The table lists 9 tungsten-doped crystals that contain tellurium together with their change in volume per atom and distance to the site's neighbours, as calculated with rev-vdW-DF2 in VASP.

| crystal | crystal structure | defect | change in volume (%) | mean distance to neighbours (Å) |
|---|---|---|---|---|
| MoTe2 | P6_3/mmc | W-doped, +1% biaxial strain in the (0001) plane, cell of 24 atoms | 0.02 | 2.7408 |
| Mo4Te7Se | P3m1 | W-doped, cell of 36 atoms | 0.01 | 2.7310 |
| HfTeSe | P-6m2 | W-doped, cell of 24 atoms | −3.07 | 2.5977 |
| VCoTe4 | P-6m2 | W-doped, cell of 24 atoms | −0.34 | 2.7302 |
| TiMoTe2S2 | P-6m2 | W-doped, cell of 24 atoms | 0.13 | 2.7217 |
| ZrTe5 | Cmcm | W-doped, cell of 36 atoms | −1.37 | 2.8568 |
| MoTeSe | P-6m2 | W-doped, cell of 24 atoms | 0.12 | 2.5640 |
| NbMoTe4 | P-6m2 | W-doped, cell of 24 atoms | 0.14 | 2.7458 |
| HfTe2 | CdI2 type | W-doped, cell of 27 atoms | −2.41 | 2.8042 |

The distance to the site's neighbours is largest for W-doped ZrTe5 and smallest for W-doped MoTeSe, with values of 2.8568 Å and 2.5640 Å. Knowing the change in volume per atom of a crystal in this table tells us little about its distance to the site's neighbours. The 3 crystals that contain selenium have a mean distance to the site's neighbours of 2.6309 Å, compared with 2.7666 Å for the rest.